The table below collects the volume per atom, density of states near the Fermi level and density for 9 crystals of two elements. Every value comes from an HSE06 calculation carried out in the unnamed code.

```
crystal,structure,volume per atom (Å³),DOS within 0.2 eV of the Fermi level (states/eV per atom),density (g/cm³)
SiGe,Iba2,19.481,0.03,4.292
GaAs,rock salt,18.903,0.49,6.353
CoSi,Pnma,11.137,0.17,6.487
Nb2C,P-31m,13.810,0.32,7.929
V3Mo2,R-3m,13.915,0.55,8.228
Ag2Sn,Cmcm,20.381,0.23,9.083
WP2,Cmc2_1,14.529,0.14,9.364
Hg2C,antifluorite,17.837,0.23,12.822
Au3Pt2,R-3m,16.447,0.35,19.811
```

The volume per atom ranges from 11.137 Å³ for CoSi up to 20.381 Å³ for Ag2Sn. The volumes per atom do not follow the densities of states near the Fermi level in any clear way across this set.